# Tin vacancies: maximum shift of a host atom, defect formation energy, density of states near the Fermi level and outward shift of the neighbours

Table 1 lists the maximum shift of a host atom, defect formation energy, density of states near the Fermi level and outward shift of the neighbours of 11 tin vacancies, calculated at the PBE+D3(BJ) level with VASP.

| crystal | crystal structure | defect | max. shift of a host atom (Å) | defect formation energy (eV) | DOS within 0.4 eV of the Fermi level (states/eV per atom) | mean outward shift of neighbours (Å) |
|---|---|---|---|---|---|---|
| Sn2TeS3 | P3m1 | Sn vacancy (next to 3 S and 3 Te), cell of 23 atoms | 0.993 | 1.35 | 0.17 | 0.02 |
| PtSnSe3S | P3m1 | Sn vacancy, cell of 23 atoms | 0.143 | 3.92 | 0.47 | −0.01 |
| TaSnS4 | P-3m1 | Sn vacancy, cell of 23 atoms | 0.024 | 5.14 | 0.64 | −0.02 |
| TiSn2Se6 | R-3 | Sn vacancy, cell of 35 atoms | 0.285 | 3.32 | 0.56 | −0.02 |
| TiSn3S8 | Pm | Sn vacancy (site 3 of 3), cell of 23 atoms | 1.914 | 2.74 | 0.08 | −0.03 |
| ReSnS4 | P-6m2 | Sn vacancy, cell of 23 atoms | 0.076 | 3.16 | 0.56 | −0.06 |
| NbSnS4 | P-3m1 | Sn vacancy, cell of 23 atoms | 1.033 | 3.24 | 0.34 | −0.07 |
| Pt2SnSe6 | P-3m1 | Sn vacancy, cell of 35 atoms | 0.272 | 3.26 | 0.35 | −0.09 |
| TaSnSe4 | P-3m1 | Sn vacancy, cell of 23 atoms | 0.129 | 3.59 | 0.63 | −0.12 |
| ReMoSn2S8 | P3m1 | Sn vacancy (site 1 of 2), cell of 35 atoms | 0.283 | 3.46 | 0.44 | −0.17 |
| Sn2TeSeS2 | P3m1 | Sn vacancy (next to 3 Se and 3 Te), −0.75% biaxial strain in the (0001) plane, cell of 23 atoms | 0.658 | 1.82 | 0.25 | −0.25 |

Among the crystals listed, the highest defect formation energy is found for the Sn vacancy in TaSnS4, at 5.14 eV, while the Sn vacancy in Sn2TeS3 has the lowest, at 1.35 eV. Across the table, defect formation energy and density of states near the Fermi level broadly rise together. One departure from this trend involves the Sn vacancy in ReMoSn2S8 and the Sn vacancy in ReSnS4: although the defect formation energy of the Sn vacancy in ReMoSn2S8 is higher (3.46 eV versus 3.16 eV), its density of states near the Fermi level, 0.44 states/eV per atom, is lower than that of the Sn vacancy in ReSnS4, 0.56 states/eV per atom. Only neutral defects are treated, and their energies correspond to atoms exchanged with the pure elements.